To get a feel for how such data can be read, we start from a table of 6 films with (110) faces. Their ionisation energy and band gap were calculated with vdW-DF-C09 in SIESTA. Before these calculations, the crystal structures had already been relaxed with a different method, PBE.

| crystal | crystal structure | film | ionisation energy (eV) | band gap (eV) |
|---|---|---|---|---|
| AlAs(110) | zinc blende | 8.1 Å | 5.334 | 1.19 |
| YN(110) | rock salt | 10.4 Å | 2.656 | 0.51 |
| B7As2P5(110) | – | 11 Å, As at the surface | 5.335 | 0.41 |
| B7P5N2(110) | – | 11 Å, N at the surface | 5.099 | 0.38 |
| BP(110) | zinc blende | 11.3 Å | 5.510 | 0.26 |
| Si2GeC(110) | Pmn2_1 | 12.7 Å | 4.683 | 0.22 |

For these crystals, the band gap varies without any clear link to the ionisation energy. Reading down the column, we find that the band gap is largest for AlAs(110), at 1.19 eV, and smallest for Si2GeC(110), at 0.22 eV. Looking only at the ionisation energy, we could hardly tell AlAs(110) (5.334 eV) from B7As2P5(110) (5.335 eV). Their band gap, on the other hand, is clearly different, with 1.19 eV and 0.41 eV.